For 9 crystals that contain cadmium, the Fermi velocity and mean nearest-neighbour distance were calculated with vdW-DF-cx using SIESTA and are given below. The mean atomic mass is not a result of the calculations but follows from the chemical formula.

| crystal | mean Fermi velocity (×10⁵ m/s) | mean atomic mass (u) | mean nearest-neighbour distance (Å) |
|---|---|---|---|
| CdTe (rock salt) | 5.48 | 120.0 | 3.02 |
| CdSnTeSe (P4/mmm) | 6.80 | 109.4 | 2.99 |
| Cd2AgAu (Heusler) | 14.92 | 132.4 | 2.88 |
| Cd2Pb (antifluorite) | 9.87 | 144.0 | 3.03 |
| CdAg2 (I4/mmm) | 13.60 | 109.4 | 2.85 |
| CdSnS2 (P4mm) | 3.77 | 73.8 | 2.67 |
| CdAuSn2 (P-3m1) | 8.71 | 136.7 | 2.85 |
| LiMgCd (half-Heusler) | 9.21 | 47.9 | 2.77 |
| LiCdH2 (P4/mmm) | 8.84 | 30.3 | 2.09 |

Among the crystals listed, Cd2AgAu has the highest Fermi velocity, at 14.92 ×10⁵ m/s, and CdSnS2 the lowest, at 3.77 ×10⁵ m/s. No clear relation between the mean atomic mass and the Fermi velocity is apparent in this table.